**Mean nearest-neighbour distance, surface energy and work function across films with (001) faces**

The table below lists the calculated mean nearest-neighbour distance, surface energy and work function of 8 films with (001) faces. All values were obtained with PBEsol in VASP.

<table>
<tr><th>crystal</th><th>crystal structure</th><th>film</th><th>mean nearest-neighbour distance (Å)</th><th>surface energy (J/m²)</th><th>work function (eV)</th></tr>
<tr><td>Ti2NbCN2(001)</td><td>Immm</td><td>18.3 Å</td><td>2.10</td><td>2.696</td><td>3.29</td></tr>
<tr><td>NiRuGe2(001)</td><td>P2_1/m</td><td>18.9 Å</td><td>2.38</td><td>1.779</td><td>4.55</td></tr>
<tr><td>Zn2Cu5(001)</td><td>C2/m</td><td>11.6 Å</td><td>2.48</td><td>1.762</td><td>4.61</td></tr>
<tr><td>HfTiSi(001)</td><td>Cmcm</td><td>8.6 Å</td><td>2.64</td><td>1.649</td><td>3.91</td></tr>
<tr><td>GaN(001)</td><td>rock salt</td><td>6.3 Å</td><td>2.09</td><td>1.060</td><td>4.70</td></tr>
<tr><td>Cd(001)</td><td>I4/mmm</td><td>10.1 Å</td><td>2.97</td><td>0.923</td><td>3.96</td></tr>
<tr><td>In(001)</td><td>I-43d</td><td>7.3 Å</td><td>3.12</td><td>0.511</td><td>4.07</td></tr>
<tr><td>MgPb(001)</td><td>Pmma</td><td>10.7 Å</td><td>3.15</td><td>0.438</td><td>3.80</td></tr>
</table>

Of all the entries, Ti2NbCN2(001) shows the highest surface energy and MgPb(001) the lowest: 2.696 J/m² against 0.438 J/m². Broadly speaking, mean nearest-neighbour distance and surface energy move in opposite directions in this table. The tendency does not hold everywhere. For NiRuGe2(001), the mean nearest-neighbour distance is 2.38 Å, above the 2.09 Å of GaN(001), but the surface energy of NiRuGe2(001), 1.779 J/m², is higher than that of GaN(001), 1.060 J/m².